### Values of density of states near the Fermi level, distance to the site's neighbours and change in volume per atom calculated for point defects in crystals that contain tin

Calculations with PBEsol, carried out in the unnamed plane-wave code, provided the density of states near the Fermi level, distance to the site's neighbours and change in volume per atom of the 12 point defects in crystals that contain tin given in the table.

```
crystal     crystal structure                                           defect  DOS within 0.4 eV of the Fermi level (states/eV per atom)  mean distance to neighbours (Å)  change in volume (%)
Si2GeSnC2               I-4m2                       Ga-doped, cell of 30 atoms                                                      0.224                            2.330                  -0.7
Sn                    diamond                       Li-doped, cell of 32 atoms                                                      0.291                            2.617                  -1.4
NiCuPdSn                 Pmmm                                         12.5% Ag                                                      0.454                            2.732                   0.6
Cu3Sn                P6_3/mmc                       Au-doped, cell of 24 atoms                                                      0.259                            2.755                   2.1
Sn2TeS3                  Ima2                                         12.5% Bi                                                      0.229                            2.875                   1.2
Ti5Sn3               P6_3/mcm                       Sb-doped, cell of 32 atoms                                                      0.938                            2.889                  -0.1
CuAg5Sn2                   Pm  20% Au, +0.8% biaxial strain in the (001) plane                                                      0.275                            2.921                  -0.1
Nb3Sn                   Pm-3n                       Sb-doped, cell of 32 atoms                                                      1.134                            2.927                  -0.1
Zn3CdAg3Sn               Pmm2                       Ga-doped, cell of 32 atoms                                                      0.287                            3.093                  -1.3
CoSn2                  I4/mcm                                         6.25% Sb                                                      0.537                            3.124                   0.2
TaSn2                  I4/mcm                       Ga-doped, cell of 24 atoms                                                      0.532                            3.336                   0.0
Ba5Ga5Sn                P-6m2                        Y-doped, cell of 33 atoms                                                      0.443                            3.410                  -2.3
```

The largest change in volume per atom in the table is found for Au-doped Cu3Sn, at 2.1 %, and the smallest for Y-doped Ba5Ga5Sn, at -2.3 %. The distance to the site's neighbours does not follow the change in volume per atom in any clear way for these crystals. Averaged over the 3 crystals that contain copper, the change in volume per atom is 0.9 %. For the other crystals, the average is -0.5 %.